### Calculated Young's modulus, formation energy and Poisson's ratio of crystals that contain titanium

Here we compare 9 crystals that contain titanium by their Young's modulus, formation energy and Poisson's ratio. The values are not measured but calculated, with PET-OMat-S in UPET 0.3.1.

```
crystal      structure  Young's modulus (GPa)  formation energy (eV/atom)  Poisson's ratio
TiTaRe2           P4mm                 276.43                     -0.2249           0.3093
Ti3Nb3SiGe2      P-62m                 216.32                     -0.6324           0.2748
ZrTi6C2N5           Cm                 406.68                     -1.5289           0.2302
Ti12Si4BC        P-62m                 231.91                     -0.6336           0.2388
Ti2AlAg         P4/mmm                 129.48                     -0.1935           0.2980
Ti2NbSiC2        P-6m2                 313.72                     -0.7755           0.2334
Ti4TaC5           R-3m                 429.72                     -0.8542           0.2223
Ti5VC6            C2/m                 428.53                     -0.8143           0.2185
Ti4Si3Ge          P2/m                 141.51                     -0.5176           0.3080
```

Of all the crystals listed, Ti4TaC5 has the highest Young's modulus (429.72 GPa) and Ti2AlAg the lowest (129.48 GPa). By and large, the formation energy falls as the Young's modulus rises in this table, so that a higher Young's modulus usually means a lower formation energy. An exception is TiTaRe2: its Young's modulus is higher than that of Ti3Nb3SiGe2 (276.43 GPa against 216.32 GPa), yet its formation energy is higher (-0.2249 eV/atom against -0.6324 eV/atom). Among the crystals listed, 5 contain carbon. Their Young's modulus averages 362.11 GPa, compared with 190.94 GPa for the others.